For 16 films that contain nickel, the surface energy and mean nearest-neighbour distance were calculated with PET-OMat-S using UPET and are given below.

```
crystal           crystal structure    film  surface energy (J/m²)  mean nearest-neighbour distance (Å)
TaAlNiRu(110)                  P4mm   8.4 Å                    1.9                               2.5423
Al5Ni2IrRu2(110)               P4mm   6.3 Å                    1.9                               2.5184
TiAl2Ni3(11-20)               P-3m1   8.2 Å                    1.6                               2.4645
NiRuSiSn(100)                Pmn2_1   7.4 Å                    1.6                               2.3608
NiIrGe2(010)                 P2_1/m   7.2 Å                    1.4                               2.3955
AlNi2As(100)                 Pmn2_1   5.3 Å                    1.4                               2.3551
Al2NiCu(100)                   Imm2   5.5 Å                    1.4                               2.4065
Sc2Ni2Sn(100)                P4/mbm   7.1 Å                    1.3                               2.5821
VNiP(110)              half-Heusler   9.5 Å                    1.2                               2.3070
NiCu3Ag2(100)                  C2/m   8.0 Å                    1.2                               2.5593
NiAs2(001)                     Pnnm   3.6 Å                    0.8                               2.2573
NiAg2Sn(100)                 P4/nmm   4.2 Å                    0.8                               2.6604
NiSb2(010)                     Pnnm   9.4 Å                    0.7                               2.5122
NiPdGe2(110)                   Pmm2   4.8 Å                    0.6                               2.4525
NiTeSe(11-20)                  P3m1   5.6 Å                    0.6                               2.3731
NiSbS(001)                    P2_13  11.7 Å                    0.4                               2.3867
```

The surface energy varies without a discernible dependence on the mean nearest-neighbour distance. With 2.6604 Å, NiAg2Sn(100) shows the largest mean nearest-neighbour distance. NiAs2(001) shows the smallest, with 2.2573 Å.